**Calculated work function and density of states near the Fermi level of films that contain titanium**

Each of the 9 films that contain titanium in the table has its work function and density of states near the Fermi level from a calculation with r2SCAN, run in VASP 6.6.1. The structures used here come from an earlier relaxation with LDA.

```
crystal        crystal structure                     film  work function (eV)  DOS within 0.2 eV of the Fermi level (states/eV per atom)
TiMo(010)                   Cmmm                   18.4 Å               4.780                                                        1.0
ZrTiSi4(010)                Pmmn                    7.2 Å               4.445                                                        0.3
TiSi2(001)                  Cmcm                    3.5 Å               4.351                                                        0.6
TiTaAl4(010)                Amm2                    5.8 Å               4.342                                                        0.5
Ti3AlCu2(010)               Pmmn                    8.3 Å               4.073                                                        0.9
Ti2Ag(001)                     –  12 Å, Ti at the surface               3.969                                                        1.5
Ti2CN(11-20)                R-3m                    7.5 Å               3.511                                                        0.3
HfTi5N6(100)                C2/m                    4.5 Å               3.127                                                        0.4
HfTiN2(110)               P4/mmm                    4.3 Å               2.667                                                        0.5
```

Among the 3 crystals that contain nitrogen, the mean density of states near the Fermi level is 0.4 states/eV per atom. The other crystals give a mean of 0.8 states/eV per atom. In this table, the density of states near the Fermi level and the work function show no clear relation.